# Calculated electron–phonon coupling constant and transverse speed of sound of crystals of two elements

Each of the 11 crystals of two elements below appears with its electron–phonon coupling constant and transverse speed of sound, computed with r2SCAN in the unnamed code.

| crystal | structure | electron–phonon coupling λ | transverse speed of sound (km/s) |
|---|---|---|---|
| SrCd | CsCl type | 0.38 | 1.82 |
| PdSb | NiAs type | 0.53 | 1.95 |
| CuO | P4_2/mmc | 0.46 | 1.98 |
| Nb2Mo | P-3m1 | 0.56 | 2.45 |
| YSe | rock salt | 1.07 | 2.46 |
| Ta2Ni | I4/mcm | 0.55 | 2.56 |
| NbIr3 | Cu3Au type | 0.22 | 3.42 |
| HfN | rock salt | 0.97 | 3.46 |
| Al3Cu | P4/mmm | 0.32 | 3.85 |
| V3Ni | Pm-3n | 0.86 | 3.85 |
| VSi2 | P6_422 | 0.40 | 5.86 |

The electron–phonon coupling constant ranges from 0.22 for NbIr3 to 1.07 for YSe. Sorting the entries by electron–phonon coupling constant gives no recognizable pattern in the transverse speed of sound.